**Computed values of outward shift of the neighbours and maximum shift of a host atom for point defects in crystals that contain cadmium**

The table below lists the outward shift of the neighbours and maximum shift of a host atom of 11 point defects in crystals that contain cadmium, as I calculated them with Stillinger-Weber in LAMMPS.

| crystal | crystal structure | defect | mean outward shift of neighbours (Å) | max. shift of a host atom (Å) |
|---|---|---|---|---|
| CdTe | wurtzite | Cd-on-Te antisite, cell of 36 atoms | 0.100 | 0.10 |
| Cd2HgTe2Se | P3m1 | Hg-on-Se antisite, cell of 24 atoms | 0.044 | 0.06 |
| Cd3HgTe4 | Pm | Hg-on-Cd antisite (site 2 of 3), cell of 32 atoms | -0.005 | 0.01 |
| HgCdTe2 | P3m1 | Hg-on-Cd antisite, cell of 36 atoms | -0.005 | 0.01 |
| ZnCd2TeSe2 | Cm | Cd vacancy (site 4 of 4), cell of 35 atoms | -0.026 | 0.09 |
| Cd2SeS | P-4m2 | S-on-Se antisite, +1.5% biaxial strain in the (001) plane, cell of 32 atoms | -0.060 | 0.06 |
| CdHg2Te3 | P3m1 | Cd-on-Te antisite (next to 4 Hg), cell of 24 atoms | -0.061 | 0.07 |
| Zn3Cd3SeS5 | P3m1 | Zn-on-Cd antisite (site 3 of 3), cell of 36 atoms | -0.123 | 0.14 |
| Cd6Te3Se2S | P3m1 | Se-on-Te antisite (site 3 of 3), cell of 36 atoms | -0.123 | 0.13 |
| Zn3Cd2S5 | R3m | Zn vacancy (site 1 of 3), cell of 29 atoms | -0.329 | 0.35 |
| Zn3Cd2SeS4 | R3m | Cd vacancy (site 2 of 2), cell of 29 atoms | -0.452 | 0.50 |

I find that a larger outward shift of the neighbours usually goes with a smaller maximum shift of a host atom here. I note the Cd-on-Te antisite in CdTe and the S-on-Se antisite in Cd2SeS as one departure from the rule. The outward shift of the neighbours of the Cd-on-Te antisite in CdTe (0.100 Å) is larger than that of the S-on-Se antisite in Cd2SeS (-0.060 Å), and still its maximum shift of a host atom, 0.10 Å, is larger than 0.06 Å. Separating out the 4 crystals that contain zinc gives a mean maximum shift of a host atom of 0.27 Å for them and 0.06 Å for the rest.